Minimum direct gap and effective hole mass for crystals of three elements

The minimum direct gap and effective hole mass given here for 16 crystals of three elements come from revPBE+D3(BJ) calculations in GPAW.

```json
[
  {"crystal": "Cs2IF (R-3m)", "minimum direct gap (eV)": 3.84, "hole mass (mₑ)": 1.535},
  {"crystal": "Al3InN4 (P3m1)", "minimum direct gap (eV)": 1.39, "hole mass (mₑ)": 0.726},
  {"crystal": "CsLuS2 (R-3m)", "minimum direct gap (eV)": 2.83, "hole mass (mₑ)": 0.526},
  {"crystal": "RbLuS2 (R-3m)", "minimum direct gap (eV)": 3.12, "hole mass (mₑ)": 0.513},
  {"crystal": "KLuS2 (R-3m)", "minimum direct gap (eV)": 3.15, "hole mass (mₑ)": 0.509},
  {"crystal": "Al2SeS (P-6m2)", "minimum direct gap (eV)": 2.34, "hole mass (mₑ)": 0.472},
  {"crystal": "Be4SeS3 (P-43m)", "minimum direct gap (eV)": 2.60, "hole mass (mₑ)": 0.426},
  {"crystal": "MgHgS2 (P-4m2)", "minimum direct gap (eV)": 1.36, "hole mass (mₑ)": 0.410},
  {"crystal": "Zn4SeS3 (P-43m)", "minimum direct gap (eV)": 2.04, "hole mass (mₑ)": 0.348},
  {"crystal": "BeHgS2 (P-4m2)", "minimum direct gap (eV)": 1.27, "hole mass (mₑ)": 0.339},
  {"crystal": "Ga4SeS3 (P3m1)", "minimum direct gap (eV)": 1.39, "hole mass (mₑ)": 0.332},
  {"crystal": "Al2GaP3 (P3m1)", "minimum direct gap (eV)": 2.31, "hole mass (mₑ)": 0.304},
  {"crystal": "Ga4P3N (P-4m2)", "minimum direct gap (eV)": 0.62, "hole mass (mₑ)": 0.198},
  {"crystal": "Al2GaAs3 (P3m1)", "minimum direct gap (eV)": 1.33, "hole mass (mₑ)": 0.190},
  {"crystal": "In2SeS (P-6m2)", "minimum direct gap (eV)": 0.52, "hole mass (mₑ)": 0.181},
  {"crystal": "GaInSe2 (R3m)", "minimum direct gap (eV)": 0.42, "hole mass (mₑ)": 0.139}
]
```

Crystals with a larger effective hole mass mostly have a larger minimum direct gap. Against this, Al3InN4 has a larger effective hole mass than Be4SeS3 (0.726 mₑ against 0.426 mₑ) but a smaller minimum direct gap (1.39 eV against 2.60 eV). The 5 crystals that contain gallium have a mean effective hole mass of 0.233 mₑ, the others one of 0.544 mₑ.